All of the numbers in the following table come from calculations with PBE, run in SIESTA. They give the maximum atomic spin moment and maximum gap near the Fermi level of 10 point defects in crystals that contain oxygen. For these calculations we started from crystal structures that had been relaxed with PBEsol.

```
crystal    crystal structure                                      defect  max. spin moment of an atom (μB)  max. gap near the Fermi level (eV)
ScAl3O6                   R3  Al vacancy (site 2 of 3), cell of 39 atoms                             0.378                                 4.7
Al2O3                   R-3c                   N-doped, cell of 40 atoms                             0.646                                 4.4
Zr3PbO4F6              Fm-3m                Zr vacancy, cell of 27 atoms                             0.830                                 2.7
AlGa2InO6                 R3  Ga vacancy (site 2 of 2), cell of 39 atoms                             0.418                                 2.5
ZnGeO3                   R-3            F interstitial, cell of 41 atoms                             0.254                                 2.2
SrTiO3      cubic perovskite         Ti-on-Sr antisite, cell of 40 atoms                             1.577                                 1.7
MoPbO4                I4_1/a                 O vacancy, cell of 23 atoms                             1.352                                 1.6
MgZn4O5                  I-4                Zn vacancy, cell of 29 atoms                             0.297                                 1.6
InGaZnO4                 R3m                  Cd-doped, cell of 28 atoms                             0.238                                 1.1
ScInCdO4                 R3m  middle pair of N dopants, cell of 28 atoms                             0.634                                 0.5
```

If we sort the table by maximum atomic spin moment, the Ti-on-Sr antisite in SrTiO3 comes out on top with 1.577 μB, and Cd-doped InGaZnO4 sits at the bottom with 0.238 μB. The maximum gap near the Fermi level and the maximum atomic spin moment do not seem to follow each other in any clear way for the crystals listed. It can also help to split the table into groups. The 3 crystals that contain zinc have a mean maximum atomic spin moment of 0.263 μB, while the rest have a mean of 0.834 μB.